## Point defects in crystals that contain niobium: computed outward shift of the neighbours and defect formation energy

For 19 point defects in crystals that contain niobium, the outward shift of the neighbours and defect formation energy were obtained from MACE-MPA-0 calculations carried out in MACE, and the results are compiled below.

```
crystal,crystal structure,defect,mean outward shift of neighbours (Å),defect formation energy (eV)
Ba2LaNbO6,C2/m,"La-on-Ba antisite, cell of 30 atoms",-0.310,-1.0
HfNbC2,P4/mmm,"Hf-on-Nb antisite, cell of 32 atoms",0.021,-0.9
Ta2NbN3,P-6,"Ta-on-Nb antisite, cell of 36 atoms",-0.021,-0.2
ZrNbC2,R-3m,"Nb-on-Zr antisite, cell of 28 atoms",-0.040,0.7
NbCo4W,F-43m,"W-on-Co antisite, cell of 24 atoms",0.047,0.8
TiNbAl5Cu,P4/mmm,"Al-on-Ti antisite, cell of 32 atoms",0.015,1.0
NbMn2Al,Heusler,"Mn-on-Al antisite, cell of 32 atoms",-0.052,1.3
HfNbCN,R3m,"Nb-on-Hf antisite, cell of 28 atoms",0.001,1.3
TaNb3Al12,P2/m,"Ta-on-Al antisite (site 3 of 6), cell of 32 atoms",0.003,1.5
Ti5NbN6,C2/m,"Nb-on-Ti antisite (site 1 of 3), cell of 36 atoms",0.056,1.6
NaNbO3,R-3,"Nb-on-Na antisite, cell of 40 atoms",-0.229,2.5
Nb2InC,P6_3/mmc,"Nb vacancy, cell of 31 atoms",0.041,3.4
Nb4AsP3,C2,"P vacancy (site 1 of 2), cell of 31 atoms",0.036,3.4
Na2NbSbO6,R3,"O vacancy (3-fold site), cell of 39 atoms",0.138,3.7
Nb2W3,Fmmm,"W vacancy (14-fold site), cell of 34 atoms",-0.016,3.8
Sr3Ti2NbO9,P4/mmm,"Sr vacancy (site 2 of 2), cell of 29 atoms",0.070,3.8
Ba2NbSnO6,P4/mmm,"O vacancy (next to 1 Nb and 1 Sn), cell of 29 atoms",-0.345,4.6
NbInSi2O8,I-4m2,"O vacancy (3-fold site), cell of 35 atoms",-0.165,4.8
LuNbO4,P2/c,"Lu vacancy, cell of 23 atoms",0.291,13.1
```

For the crystals considered here, defect formation energy and outward shift of the neighbours vary largely independently of each other. The outward shifts of the neighbours range from −0.345 Å for the O vacancy in Ba2NbSnO6 to 0.291 Å for the Lu vacancy in LuNbO4.